Results for crystals of space group I4/mmm: minimum optical phonon frequency and effective electron mass

For 7 crystals of space group I4/mmm, minimum optical phonon frequency and effective electron mass were calculated with PBEsol using VASP. The results are given below. The mean atomic mass is not a calculated result. It follows from the chemical formula.

| crystal | min. optical phonon at Γ (cm⁻¹) | mean atomic mass (u) | electron mass (mₑ) |
|---|---|---|---|
| Zr4HfO10 | 74 | 46.89 | 0.8 |
| Li2CN2 | 283 | 10.78 | 0.7 |
| BaS2 | 45 | 67.15 | 0.5 |
| Li2PdH4 | 231 | 17.76 | 0.3 |
| Ba3TeO2 | -142 | 95.26 | 0.3 |
| BaAg2S2 | 47 | 83.44 | 0.2 |
| Y2In3N5 | 84 | 59.23 | 0.2 |

- Mean atomic mass and minimum optical phonon frequency tend to move in opposite directions here. Crystals with a higher mean atomic mass mostly show a lower minimum optical phonon frequency.
- BaAg2S2 and BaS2 do not follow this tendency. BaAg2S2 has the higher mean atomic mass (83.44 u against 67.15 u), but its minimum optical phonon frequency is higher (47 cm⁻¹ against 45 cm⁻¹).
- The 3 crystals that contain barium have a mean minimum optical phonon frequency of -17 cm⁻¹. For the others the mean is 168 cm⁻¹.
- Li2CN2 has the highest minimum optical phonon frequency, at 283 cm⁻¹. Ba3TeO2 has the lowest, at -142 cm⁻¹.

Where the phonon table gives a negative frequency, the frequency is imaginary, and the structure in this form is not stable.